**Work function and mean nearest-neighbour distance for a set of films with (010) faces that contain molybdenum**

This table holds calculated values of the work function and mean nearest-neighbour distance for 11 films with (010) faces that contain molybdenum, obtained with PBEsol in the unnamed plane-wave code.

\begin{tabular}{lrrrr}
\hline
crystal & crystal structure & film & work function (eV) & mean nearest-neighbour distance (Å) \\
\hline
Ta2WMoN4(010) & Cm & 7.6 Å & 3.964 & 1.99 \\
TaV2MoC4(010) & C2/m & 4.5 Å & 4.404 & 2.05 \\
WMo4C5(010) & Amm2 & 21.7 Å & 4.315 & 2.15 \\
Mn2CrMoAs4(010) & – & 12 Å, Mo at the surface & 3.626 & 2.37 \\
TiCoMo(010) & Ima2 & 5.8 Å & 3.723 & 2.40 \\
MoAs2(010) & C2/m & 8.2 Å & 4.671 & 2.53 \\
W4Mo(010) & Fmmm & 4.5 Å & 4.657 & 2.57 \\
HfMoAs2(010) & Imm2 & 7.1 Å & 4.457 & 2.58 \\
TiMo(010) & – & 12 Å, Ti at the surface & 4.620 & 2.67 \\
WMo(010) & Pmm2 & 15.6 Å & 4.807 & 2.68 \\
Ta2NbWMo2(010) & Cmm2 & 9.2 Å & 4.720 & 2.71 \\
\hline
\end{tabular}

Where the work function is larger, the mean nearest-neighbour distance is mostly larger too. The tendency does not hold for TaV2MoC4(010) and TiCoMo(010). With 4.404 eV against 3.723 eV, TaV2MoC4(010) has the larger work function, yet its mean nearest-neighbour distance is smaller: 2.05 Å against 2.40 Å. The work function ranges from 3.626 eV for Mn2CrMoAs4(010) to 4.807 eV for WMo(010).